Computed minimum direct gap and formation energy for crystals of 5 elements

The entries in the table are the minimum direct gap and formation energy of 8 crystals of 5 elements, computed with PBEsol in CP2K. The mean atomic mass in the table is not a result of the calculations but follows directly from the chemical formula.

| crystal | structure | mean atomic mass (u) | minimum direct gap (eV) | formation energy (eV/atom) |
|---|---|---|---|---|
| Sc2AlGaS5O | Cm | 36 | 0.6 | −1.63 |
| BaSrHfTiO6 | I-4 | 55 | 2.5 | −3.38 |
| ZnCu2SiSe2S2 | C2 | 55 | 0.6 | −0.47 |
| BaSrHfSnO6 | P4_2/mmc | 62 | 3.4 | −2.85 |
| Cs2K3NaTeO2 | P-4m2 | 63 | 0.1 | −1.00 |
| BaSrHfPbO6 | P4_2/mmc | 71 | 1.7 | −2.58 |
| Al2GaInSbAs3 | Amm2 | 73 | 0.3 | −0.26 |
| AlGaCu2Te2Se2 | C2 | 80 | 0.2 | −0.40 |

There is a general tendency in the table for the minimum direct gap to be smaller when the formation energy is higher. Al2GaInSbAs3 and Cs2K3NaTeO2 show that the rule can fail. The formation energy is higher for Al2GaInSbAs3 (−0.26 eV/atom) than for Cs2K3NaTeO2 (−1.00 eV/atom), whereas the minimum direct gap is larger for Al2GaInSbAs3 (0.3 eV) than for Cs2K3NaTeO2 (0.1 eV).